Data on films that contain aluminium: work function and density of states near the Fermi level

This table collects calculated work function and density of states near the Fermi level for 8 films that contain aluminium, obtained with PBE as implemented in CP2K.

```
crystal	crystal structure	film	work function (eV)	DOS within 0.2 eV of the Fermi level (states/eV per atom)
ScTaAl2(100)	Pmn2_1	3.8 Å	3.82	1.12
AlIn(101)	P4/mmm	10.3 Å	3.89	0.47
Zr2Al3Ir3(100)	–	8 Å, Ir at the surface	4.20	0.69
LiAl(110)	Fd-3m	11.2 Å	4.25	0.24
AlNi2Sn(001)	–	10 Å, Sn at the surface	4.25	0.56
TaAl3(100)	I4/mmm	7.7 Å	4.57	0.51
Al3CuPt(11-20)	P3m1	8.5 Å	4.63	0.29
AlNi2Pt(110)	–	8 Å, Pt at the surface	5.06	0.84
```

For work function, the extremes are AlNi2Pt(110) with 5.06 eV and ScTaAl2(100) with 3.82 eV. No clear connection between work function and density of states near the Fermi level appears in these data.